The table lists the ionisation energy and band gap of 13 films that contain hafnium, calculated with PBEsol in CP2K 2026.2. The geometries used here come from earlier relaxations with r2SCAN.

| crystal | crystal structure | film | ionisation energy (eV) | band gap (eV) |
|---|---|---|---|---|
| HfGeO4(010) | Cmmm | 6.6 Å | 7.45 | 2.110 |
| ZrHf3O8(100) | Cmmm | 6.8 Å | 7.43 | 3.943 |
| ZrHfO4(010) | Pc | 5.2 Å | 7.29 | 3.994 |
| HfMoN2O2(001) | C2/m | 13.0 Å | 7.02 | 1.230 |
| HfO2(110) | I4_1/amd | 7.0 Å | 5.95 | 3.511 |
| MgHfIn2O6(11-20) | P-3m1 | 7.0 Å | 5.92 | 1.813 |
| Sc2HfGeO7(010) | Cm | 4.4 Å | 5.72 | 3.305 |
| MgHf2O5(001) | Cmcm | 15.5 Å | 5.45 | 3.737 |
| Sr2HfSiO6(110) | Fm-3m | 10.9 Å | 5.29 | 1.419 |
| HfTe2(001) | Fd-3m | 5.6 Å | 5.10 | 0.462 |
| HfSiC2(11-20) | R3m | 9.9 Å | 3.75 | 0.801 |
| HfSi2C3(110) | Cmc2_1 | 9.9 Å | 3.65 | 0.715 |
| Hf2N2O(001) | C2/c | 9.6 Å | 2.61 | 0.783 |

HfGeO4(010) has the highest ionisation energy in the table, 7.45 eV, and Hf2N2O(001) has the lowest ionisation energy, 2.61 eV. The band gap and the ionisation energy tend to rise together: a larger band gap usually comes with a higher ionisation energy. MgHf2O5(001) and HfMoN2O2(001) go against this tendency. MgHf2O5(001) has the larger band gap (3.737 eV against 1.230 eV), yet its ionisation energy is lower: 5.45 eV against 7.02 eV. Averaged over the 10 crystals that contain oxygen, the ionisation energy is 6.01 eV. For the rest it is 4.17 eV.